# Density, formation energy and volume per atom of crystals of space group Fm-3m

Below are 12 crystals of space group Fm-3m. For each one, the table shows the density, formation energy and volume per atom that come out of our MACE-MPA-0 calculations in MACE 0.3.16.

```
crystal,density (g/cm³),formation energy (eV/atom),volume per atom (Å³)
Rb2InCuCl6,3.458,-1.441,27.0
Mg2ZrTiO6,3.713,-2.605,12.7
K2TaI6,4.475,-1.050,42.1
NaYZr2O6,4.569,-3.001,14.2
KLaSn2O6,6.196,-2.171,13.7
Mn6AlGaC2,6.539,-0.224,11.4
Ba2SrIrO6,6.633,-2.186,16.3
LaPb2PO6,8.249,-2.087,13.7
MgIrPb2O6,9.402,-1.390,12.8
Ni3Sn,9.415,-0.131,13.0
CrMo3,9.608,0.063,14.7
FeNi6Pt,10.633,-0.062,11.8
```

Of all these crystals, NaYZr2O6 shows the lowest formation energy at -3.001 eV/atom, while CrMo3 reaches 0.063 eV/atom, the highest formation energy here. If we compare any two crystals, the one with the higher formation energy most often has the higher density as well. K2TaI6 breaks this: its formation energy is -1.050 eV/atom against -2.186 eV/atom for Ba2SrIrO6, so it has the higher formation energy, yet its density of 4.475 g/cm³ is lower than the 6.633 g/cm³ of Ba2SrIrO6. Among these crystals, 6 contain oxygen. Their formation energy averages -2.240 eV/atom, compared with -0.474 eV/atom for the others.